Minimum direct gaps for a set of crystals that contain selenium

We calculated the minimum direct gaps of 11 crystals that contain selenium. The method was HSE06+D3(BJ), and the program was VASP. The results fill the table below. The atom positions and cell shapes come from an earlier relaxation with PBE. The mean atomic mass is not a calculated result. It follows directly from each formula.

```
crystal      structure  mean atomic mass (u)  minimum direct gap (eV)
Zn3HgTe2Se2       P3m1                 101.2                    0.412
CuSbSe2           Pnma                  85.8                    1.313
Cd5TeSeS3         Imm2                  86.5                    1.337
ZnPbTeSe           R3m                 119.8                    1.589
Cd2SeS            P3m1                  84.0                    1.670
Zn2CdSe3          P3m1                  80.0                    1.750
RbK3SeS4           R3m                  45.6                    1.786
ZnBe3Se4         P-43m                  51.0                    3.622
Mg6Se5S           P3m1                  47.7                    3.624
SrSe         rock salt                  83.3                    3.771
CaSe         rock salt                  59.5                    4.081
```

The mean atomic mass and the minimum direct gap tend to move in opposite directions. Where the mean atomic mass is higher, the minimum direct gap is usually smaller. SrSe and RbK3SeS4 go against the trend. The mean atomic mass is 83.3 u for SrSe and 45.6 u for RbK3SeS4. But the minimum direct gap is 3.771 eV for SrSe and 1.786 eV for RbK3SeS4, so it is larger for SrSe.

Group the crystals by whether they contain tellurium. The 3 that do have a mean minimum direct gap of 1.113 eV. The others have 2.702 eV. By mean atomic mass, Cd2SeS and SrSe are almost twins, at 84.0 u and 83.3 u. By minimum direct gap they are not. It is 1.670 eV for Cd2SeS and 3.771 eV for SrSe.